## Table of calculated density of states near the Fermi level, formation energy and mean nearest-neighbour distance: crystals that contain silicon

This table gives calculated values, not measured ones: the density of states near the Fermi level, formation energy and mean nearest-neighbour distance of 7 crystals that contain silicon, obtained with PBE in GPAW 26.7.0.

\begin{tabular}{lrrrr}
\hline
crystal & structure & DOS within 0.2 eV of the Fermi level (states/eV per atom) & formation energy (eV/atom) & mean nearest-neighbour distance (Å) \\
\hline
Si5C & P3m1 & 0.10 & 0.273 & 2.1422 \\
CoPtSiGe & Pmc2\_1 & 0.25 & -0.474 & 2.3340 \\
CoPtSi4 & R-3m & 0.19 & -0.441 & 2.3461 \\
Ni2SiGe & P2\_1 & 0.39 & -0.260 & 2.3760 \\
Pt2SiGe & P2\_1/m & 0.26 & -0.559 & 2.4632 \\
LaCu2Si2 & I4/mmm & 0.29 & -0.590 & 2.5881 \\
SiPb & I-4m2 & 0.49 & 0.547 & 2.8904 \\
\hline
\end{tabular}

- Where the density of states near the Fermi level is higher, the mean nearest-neighbour distance is mostly larger too.
- Counter to this tendency, the mean nearest-neighbour distance of CoPtSiGe (2.3340 Å) is smaller than that of CoPtSi4 (2.3461 Å), even though the density of states near the Fermi level of CoPtSiGe is higher (0.25 states/eV per atom vs 0.19 states/eV per atom).
- SiPb has the highest density of states near the Fermi level in the table, at 0.49 states/eV per atom, and Si5C the lowest, at 0.10 states/eV per atom.